Mean nearest-neighbour distance and density of crystals of three elements

The numbers in this table are calculated, not measured: mean nearest-neighbour distance and density for 15 crystals of three elements, from MACE-MPA-0 runs in MACE. The mean atomic mass is not a calculated result. It follows directly from the formula.

```json
[
  {"crystal": "Ti3SiO8 (Cmmm)", "mean nearest-neighbour distance (Å)": 1.87, "mean atomic mass (u)": 25, "density (g/cm³)": 4.2},
  {"crystal": "Ti3NbO8 (P2/m)", "mean nearest-neighbour distance (Å)": 1.99, "mean atomic mass (u)": 30, "density (g/cm³)": 4.5},
  {"crystal": "MgZn2O3 (C2/m)", "mean nearest-neighbour distance (Å)": 2.14, "mean atomic mass (u)": 34, "density (g/cm³)": 5.6},
  {"crystal": "Mn4C3O (R-3m)", "mean nearest-neighbour distance (Å)": 2.09, "mean atomic mass (u)": 34, "density (g/cm³)": 6.0},
  {"crystal": "ZrTiN2 (P2/m)", "mean nearest-neighbour distance (Å)": 2.19, "mean atomic mass (u)": 42, "density (g/cm³)": 6.3},
  {"crystal": "SnAsO4 (I-4m2)", "mean nearest-neighbour distance (Å)": 2.04, "mean atomic mass (u)": 43, "density (g/cm³)": 5.3},
  {"crystal": "Na2Hf2O5 (P4/mmm)", "mean nearest-neighbour distance (Å)": 2.17, "mean atomic mass (u)": 54, "density (g/cm³)": 6.2},
  {"crystal": "IrRuO4 (P-42_1m)", "mean nearest-neighbour distance (Å)": 1.98, "mean atomic mass (u)": 60, "density (g/cm³)": 9.0},
  {"crystal": "Ga7As3P4 (R3m)", "mean nearest-neighbour distance (Å)": 2.41, "mean atomic mass (u)": 60, "density (g/cm³)": 4.5},
  {"crystal": "MnRuAs (P-62m)", "mean nearest-neighbour distance (Å)": 2.51, "mean atomic mass (u)": 77, "density (g/cm³)": 8.5},
  {"crystal": "InNi2Sb (Pmn2_1)", "mean nearest-neighbour distance (Å)": 2.60, "mean atomic mass (u)": 88, "density (g/cm³)": 8.8},
  {"crystal": "Co2AgW (P4/mmm)", "mean nearest-neighbour distance (Å)": 2.61, "mean atomic mass (u)": 102, "density (g/cm³)": 12.7},
  {"crystal": "In3Sb2As (P-3m1)", "mean nearest-neighbour distance (Å)": 2.95, "mean atomic mass (u)": 110, "density (g/cm³)": 6.8},
  {"crystal": "GePb2C (R3m)", "mean nearest-neighbour distance (Å)": 2.43, "mean atomic mass (u)": 125, "density (g/cm³)": 8.3},
  {"crystal": "Hg2TeSe (Amm2)", "mean nearest-neighbour distance (Å)": 2.79, "mean atomic mass (u)": 152, "density (g/cm³)": 8.7}
]
```

The mean nearest-neighbour distance of In3Sb2As is largest in the table at 2.95 Å, while that of Ti3SiO8 is smallest at 1.87 Å. In most cases the crystal with the larger mean nearest-neighbour distance also has the higher mean atomic mass. MgZn2O3 and IrRuO4 don't fit this. The mean nearest-neighbour distance of MgZn2O3 is larger (2.14 Å vs. 1.98 Å), but its mean atomic mass of 34 u is lower than the 60 u of IrRuO4. Ga7As3P4 and GePb2C have nearly the same mean nearest-neighbour distance (2.41 Å and 2.43 Å) but clearly different mean atomic masses: 60 u and 125 u.